Here we compare 12 crystals of space group C2. For each, the table gives the Poisson's ratio and density. These were calculated with PBEsol, using the unnamed plane-wave code.

| crystal | Poisson's ratio | density (g/cm³) |
|---|---|---|
| YAlSi2O7 | 0.2997 | 3.924 |
| Al2Ga4P5N | 0.2596 | 3.795 |
| Ti2SiGeO8 | 0.1615 | 2.193 |
| Li2Ga2SeS3 | 0.3010 | 3.329 |
| MgGa2Te2Se2 | 0.2770 | 4.852 |
| Li2Al2SeS3 | 0.3062 | 2.479 |
| Zn3Si2GeP6 | 0.2553 | 3.721 |
| LaYSi2O7 | 0.3410 | 4.386 |
| ScPSe2S2 | 0.2667 | 3.453 |
| Mg2Si2AsP3 | 0.3141 | 2.655 |
| GeSn3S8 | 0.2588 | 3.548 |
| GeSn3Se8 | 0.2586 | 4.964 |

Of all crystals in the table, GeSn3Se8 has the highest density, at 4.964 g/cm³. The lowest density belongs to Ti2SiGeO8, at 2.193 g/cm³. The density does not follow the Poisson's ratio in any clear way. Neither rises nor falls with the other.

These results do not tell us which crystals can be made. Some of the crystals exist only on paper.